### Crystals with the rock-salt structure: calculated mean nearest-neighbour distance, density and band gap

Below are calculated values of the mean nearest-neighbour distance, density and band gap for 14 crystals with the rock-salt structure, obtained with SCAN+rVV10 in VASP. The mean atomic mass listed in the table is taken from the formula rather than from the calculations.

```json
[
  {"crystal": "CaO", "mean nearest-neighbour distance (Å)": 2.40, "density (g/cm³)": 3.4, "mean atomic mass (u)": 28, "band gap (eV)": 4.14},
  {"crystal": "AlN", "mean nearest-neighbour distance (Å)": 2.01, "density (g/cm³)": 4.2, "mean atomic mass (u)": 20, "band gap (eV)": 5.55},
  {"crystal": "FeS", "mean nearest-neighbour distance (Å)": 2.48, "density (g/cm³)": 4.8, "mean atomic mass (u)": 44, "band gap (eV)": 0.00},
  {"crystal": "AsS", "mean nearest-neighbour distance (Å)": 2.65, "density (g/cm³)": 4.8, "mean atomic mass (u)": 53, "band gap (eV)": 0.00},
  {"crystal": "SrO", "mean nearest-neighbour distance (Å)": 2.57, "density (g/cm³)": 5.0, "mean atomic mass (u)": 52, "band gap (eV)": 3.69},
  {"crystal": "NiS", "mean nearest-neighbour distance (Å)": 2.34, "density (g/cm³)": 5.9, "mean atomic mass (u)": 45, "band gap (eV)": 0.00},
  {"crystal": "CdS", "mean nearest-neighbour distance (Å)": 2.72, "density (g/cm³)": 6.0, "mean atomic mass (u)": 72, "band gap (eV)": 0.63},
  {"crystal": "FeO", "mean nearest-neighbour distance (Å)": 2.12, "density (g/cm³)": 6.2, "mean atomic mass (u)": 36, "band gap (eV)": 0.00},
  {"crystal": "FeSe", "mean nearest-neighbour distance (Å)": 2.60, "density (g/cm³)": 6.4, "mean atomic mass (u)": 67, "band gap (eV)": 0.00},
  {"crystal": "CdSe", "mean nearest-neighbour distance (Å)": 2.83, "density (g/cm³)": 7.0, "mean atomic mass (u)": 96, "band gap (eV)": 0.00},
  {"crystal": "PbS", "mean nearest-neighbour distance (Å)": 2.97, "density (g/cm³)": 7.6, "mean atomic mass (u)": 120, "band gap (eV)": 0.55},
  {"crystal": "NiSe", "mean nearest-neighbour distance (Å)": 2.46, "density (g/cm³)": 7.7, "mean atomic mass (u)": 69, "band gap (eV)": 0.00},
  {"crystal": "PbTe", "mean nearest-neighbour distance (Å)": 3.23, "density (g/cm³)": 8.2, "mean atomic mass (u)": 167, "band gap (eV)": 0.84},
  {"crystal": "HgTe", "mean nearest-neighbour distance (Å)": 2.99, "density (g/cm³)": 10.2, "mean atomic mass (u)": 164, "band gap (eV)": 0.00}
]
```

The mean nearest-neighbour distance and the mean atomic mass broadly rise together: a larger mean nearest-neighbour distance usually comes with a higher mean atomic mass. AsS and NiSe go against this tendency: with a mean nearest-neighbour distance of 2.65 Å, AsS exceeds NiSe (2.46 Å) in this respect, yet its mean atomic mass, 53 u, is lower than that of NiSe, 69 u. Going down the group in the series FeO 2.12 Å, FeS 2.48 Å, FeSe 2.60 Å, the mean nearest-neighbour distance rises at every step.